All values in the table are calculated results: the band gap, mean nearest-neighbour distance and surface energy of 16 films with (11-20) faces that contain arsenic, obtained with PBEsol in VASP 6.6.1.

```
crystal             crystal structure   film  band gap (eV)  mean nearest-neighbour distance (Å)  surface energy (J/m²)
AlGaAsN(11-20)                    R3m  3.5 Å           2.20                                 1.97                   0.28
Ga3As2N(11-20)                   P3m1  3.7 Å           2.07                                 2.13                   0.26
NaBeAs(11-20)                P6_3/mmc  3.8 Å           1.62                                 2.31                   0.84
Al2GaSbAs2(11-20)                P3m1  4.1 Å           1.59                                 2.44                   0.54
Ga2SbAs(11-20)                    R3m  8.3 Å           0.73                                 2.49                   0.55
AlInSbAs(11-20)                  P3m1  6.5 Å           0.67                                 2.54                   0.55
Al3Ga2Sb4As(11-20)                R3m  8.6 Å           0.66                                 2.59                   0.59
AlBAsN(11-20)                     R3m  8.1 Å           0.60                                 1.73                   1.21
AlB4As5(11-20)                    R3m  7.0 Å           0.45                                 2.07                   1.07
GaIn2As2P(11-20)                 P3m1  6.2 Å           0.37                                 2.49                   0.65
AlGa4AsP4(11-20)                  R3m  5.8 Å           0.30                                 2.35                   0.90
Al5As4P(11-20)                    R3m  6.0 Å           0.25                                 2.42                   0.89
PtAs(11-20)                 NiAs type  7.8 Å           0.00                                 2.48                   0.65
GaBSbAs(11-20)                    R3m  5.8 Å           0.00                                 2.20                   0.87
EuZn2AsP(11-20)                  P3m1  6.1 Å           0.00                                 2.50                   0.85
NbMoAs2(11-20)                  P-6m2  9.5 Å           0.00                                 2.52                   1.43
```

In general, the surface energy goes down as the band gap goes up, although not in every case. This does not hold for AlBAsN(11-20) and PtAs(11-20), though: the band gap of AlBAsN(11-20) is larger (0.60 eV compared with 0.00 eV), yet its surface energy is higher than that of PtAs(11-20) (1.21 J/m² compared with 0.65 J/m²).

NbMoAs2(11-20) comes out with the highest surface energy in the table, 1.43 J/m², while Ga3As2N(11-20) has the lowest, 0.26 J/m². We split the table into the 3 crystals that contain boron and the others. The mean surface energy is 1.05 J/m² for the first group and 0.69 J/m² for the second.